### Computed values: densities of states near the Fermi level of crystals that contain gallium

In this example, CP2K 2026.2 and PBE+D3(BJ) were used to calculate the densities of states near the Fermi level for 17 crystals that contain gallium, and the results are collected in the table below. These calculations start from structures that had already been relaxed with PBEsol. Strictly speaking, the mean atomic mass is not a result of these calculations but a value that follows from the formula.

```
crystal,mean atomic mass (u),DOS within 0.2 eV of the Fermi level (states/eV per atom)
Mg6GaSb (Pmm2),42.2,0.37
GaSbPN (Pm),59.1,0.11
SrGa4 (I4/mmm),73.3,0.21
AlGa2Sb2As (I-4m2),80.8,0.37
Ga4InSb3P2 (R3m),82.1,0.03
GaInSbP (R3m),84.3,0.15
Ga2TeSe (R-3m),86.5,0.40
LiGaAu (half-Heusler),91.2,0.43
GaInSbAs (R3m),95.3,0.10
GaSb (rock salt),95.7,0.56
GaSb (R-3m),95.7,0.50
GaAg6Sb (Pmm2),104.8,0.28
LaGaIn (P-6m2),107.8,0.51
Cs2LiGaI6 (P4/mmm),110.4,0.24
Ga2In2Bi3P (Pmm2),128.4,0.09
Ga2AuBi3 (P6/mmm),160.6,0.46
GaAu6Sb (Pmm2),171.7,0.31
```

Within this table, knowing the density of states near the Fermi level of a crystal does not help to predict its mean atomic mass in any clear way.